The mean nearest-neighbour distance and density of crystals of space group Cm from calculation

Gathered in the table are 9 crystals of space group Cm, together with their mean nearest-neighbour distance and density as calculated with UPET using PET-MAD-S 1.6. The mean atomic mass given in the table is not a calculated result but follows directly from the chemical formula. Calculations of this kind do not show whether all of these crystals can be made, and some of them exist only on paper.

```
crystal	mean atomic mass (u)	mean nearest-neighbour distance (Å)	density (g/cm³)
GeB12C2	15.1	1.66	3.11
AlGa3O6	33.2	1.83	5.37
Al5Ga3As4P4	48.0	2.37	3.61
YScIn2N4	52.4	2.29	6.83
Al2In3As4P	72.9	2.51	4.75
Ga5InAs6	76.1	2.47	5.32
Ga2In2As3P	78.1	2.49	5.20
W4MoC5	89.1	2.20	14.09
Cd3TeSe2	103.8	2.69	5.57
```

At one end of the range of mean nearest-neighbour distances stands Cd3TeSe2 with 2.69 Å, at the other GeB12C2 with 1.66 Å. Taken together, the entries show the mean atomic mass growing with the mean nearest-neighbour distance in most cases, so that a larger mean nearest-neighbour distance mostly goes with a higher mean atomic mass. A counterexample is provided by Al2In3As4P, whose mean nearest-neighbour distance is larger than that of W4MoC5 (2.51 Å against 2.20 Å) while its mean atomic mass is lower (72.9 u against 89.1 u).